Maximum atomic spin moment and change in volume per atom across point defects in crystals that contain chlorine

For 13 point defects in crystals that contain chlorine the maximum atomic spin moment and change in volume per atom were computed with r2SCAN+D3(BJ), using VASP, and the results are listed below.

```
crystal,crystal structure,defect,max. spin moment of an atom (μB),change in volume (%)
CuBiSCl2,Cmcm,25% Zr,0.63,-2.06
MgZnCl4,P-4m2,"Li-doped, cell of 24 atoms",0.12,-1.39
ZnCd2Cl6,P-3m1,12.5% Ga,0.44,-0.37
ZrNCl,R-3m,"S-doped, cell of 24 atoms",0.20,-0.24
NbCl3O,P-42_1m,25% N,0.68,0.08
ScCl3,R-3,12.5% Zr,0.58,0.31
Bi2BrClO2,P4mm,"Pb-doped, cell of 24 atoms",0.21,0.53
SbI3Cl8,P-1,16.7% Se,0.21,0.63
ZrCl4,P2/c,"Se-doped, cell of 30 atoms",0.53,1.10
BiSCl,Pnma,12.5% Sb,0.20,4.43
AlClO,Pmmn,"P-doped, cell of 24 atoms",0.32,5.73
BeCl2,Ibam,12.5% Te,0.49,10.68
TiCl3,R-3,25% Sn,0.90,12.40
```

The largest change in volume per atom in the table belongs to TiCl3 with 25% Sn (12.40 %), and the smallest to CuBiSCl2 with 25% Zr (−2.06 %). I could not see any consistent connection between the changes in volume per atom and the maximum atomic spin moments in this set.